This table gives calculated band gap and effective hole mass for 7 crystals of space group I-4. The calculations used PBEsol and were run in SIESTA. Before the calculations, each structure was relaxed with r2SCAN.

\begin{tabular}{lrr}
\hline
crystal & band gap (eV) & hole mass (mₑ) \\
\hline
Ga2HgS4 & 1.767 & 0.43 \\
Ga2CdSe4 & 1.484 & 0.33 \\
Sc2AlGaN4 & 2.682 & 2.56 \\
Mg2GeSnP4 & 1.540 & 0.29 \\
In2HgS4 & 1.260 & 0.39 \\
Si4Ge5Sn & 0.582 & 0.12 \\
Zr2SiGeO8 & 3.947 & 1.51 \\
\hline
\end{tabular}

There is a clear tendency here. Where the band gap is larger, the effective hole mass is usually larger too. Mg2GeSnP4 and In2HgS4 go against this. Mg2GeSnP4 has the larger band gap (1.540 eV against 1.260 eV), yet its effective hole mass is smaller (0.29 mₑ against 0.39 mₑ). Of all entries, Sc2AlGaN4 has the largest effective hole mass (2.56 mₑ) and Si4Ge5Sn the smallest effective hole mass (0.12 mₑ).